## Summary: lattice parameter a and band gap of crystals of space group F-43m that contain oxygen

For 12 crystals of space group F-43m that contain oxygen I computed the lattice parameter a and band gap with WC in SIESTA. The table gives the results.

| crystal | a (Å) | band gap (eV) |
|---|---|---|
| HgSO4 | 8.49 | 1.8 |
| TaGePbBiO6 | 8.49 | 0.0 |
| CaSO4 | 8.48 | 5.6 |
| SrZrHfPbO6 | 8.26 | 2.9 |
| BaNaRePbO6 | 8.21 | 1.8 |
| SrHfNbPbO6 | 8.16 | 0.0 |
| BaSrTiSnO6 | 8.06 | 2.9 |
| SrHfTiPbO6 | 8.03 | 2.5 |
| KLaHfTiO6 | 7.97 | 2.3 |
| TaRuGePbO6 | 7.91 | 0.0 |
| CuSO4 | 7.88 | 0.0 |
| ZnSO4 | 7.84 | 4.5 |

Across these crystals, the lattice parameter a shows no clear dependence on the band gap.